The table below lists the densities of states near the Fermi level of 15 crystals of space group Cmmm, calculated with LDA in VASP 6.6.1. The crystal structures had been relaxed beforehand with PBE, a different method from the one used here. No calculation is needed for the mean atomic mass, which is fixed by the formula of each crystal.

| crystal | DOS within 0.2 eV of the Fermi level (states/eV per atom) | mean atomic mass (u) |
|---|---|---|
| TiVO4 | 0.512 | 27.1 |
| TiNbO4 | 0.594 | 34.1 |
| TaNbO4 | 0.487 | 56.3 |
| NbMo | 0.675 | 94.4 |
| HfWO4 | 0.759 | 71.1 |
| MgAl2 | 0.395 | 26.1 |
| NbW | 0.626 | 138.4 |
| ZrTiN | 0.559 | 51.0 |
| WMo | 0.578 | 139.9 |
| TiRuO4 | 0.630 | 35.5 |
| W5Mo | 0.518 | 169.2 |
| NiCu7 | 0.376 | 62.9 |
| TaMoO4 | 0.716 | 56.8 |
| Hf4CN3 | 0.275 | 96.0 |
| TiMo | 1.217 | 71.9 |

The values of density of states near the Fermi level show no clear dependence on mean atomic mass here. The density of states near the Fermi level of HfWO4 (0.759 states/eV per atom) and that of TiMo (1.217 states/eV per atom) differ clearly, even though their mean atomic mass is almost the same (71.1 u and 71.9 u).